**Zirconium vacancies in crystals that contain nitrogen: calculated outward shift of the neighbours, defect formation energy and maximum shift of a host atom**

For 9 zirconium vacancies in crystals that contain nitrogen, the outward shift of the neighbours, defect formation energy and maximum shift of a host atom were calculated with PBE. The program used was VASP. The table below shows the results.

| crystal | crystal structure | defect | mean outward shift of neighbours (Å) | defect formation energy (eV) | max. shift of a host atom (Å) |
|---|---|---|---|---|---|
| Li2ZrN2 | P-3m1 | Zr vacancy, cell of 44 atoms | 0.167 | 10.73 | 0.3 |
| Zr2CN | P-3m1 | Zr vacancy (next to 3 C and 3 N), cell of 35 atoms | 0.142 | 5.90 | 0.2 |
| Zr5HfN6 | P-6m2 | Zr vacancy (site 1 of 3), cell of 35 atoms | 0.125 | 3.92 | 0.1 |
| ZrHfTiN3 | P3m1 | Zr vacancy, cell of 23 atoms | 0.057 | 2.48 | 0.1 |
| ZrTi2N3 | P-3m1 | Zr vacancy, cell of 23 atoms | 0.047 | 2.64 | 0.1 |
| ZrHf2CN2 | P-3m1 | Zr vacancy, cell of 23 atoms | 0.094 | 2.92 | 0.1 |
| ZrN | I4/mmm | Zr vacancy, −3% biaxial strain in the (001) plane, cell of 31 atoms | 0.042 | 2.67 | 0.1 |
| Zr2HfTiN4 | R3m | Zr vacancy (site 1 of 2), cell of 31 atoms | 0.071 | 2.34 | 0.1 |
| Zr4C3N | Pm-3m | Zr vacancy (next to 6 C), cell of 31 atoms | 0.080 | 8.15 | 0.1 |

As a rule of thumb for this table, the larger the outward shift of the neighbours, the higher the defect formation energy. Not every pair of crystals follows it. Compare the Zr vacancy in Zr2HfTiN4 and the Zr vacancy in ZrN. The Zr vacancy in Zr2HfTiN4 has the larger outward shift of the neighbours, 0.071 Å against 0.042 Å. Its defect formation energy, however, is lower: 2.34 eV against 2.67 eV. The mean defect formation energy is 2.49 eV for the 3 crystals that contain titanium and 5.71 eV for the crystals that do not. Among these crystals, the defect formation energy ranges from 2.34 eV for the Zr vacancy in Zr2HfTiN4 to 10.73 eV for the Zr vacancy in Li2ZrN2.

Each defect is neutral, and its energy is counted relative to the pure elements, which supply or take up the exchanged atoms.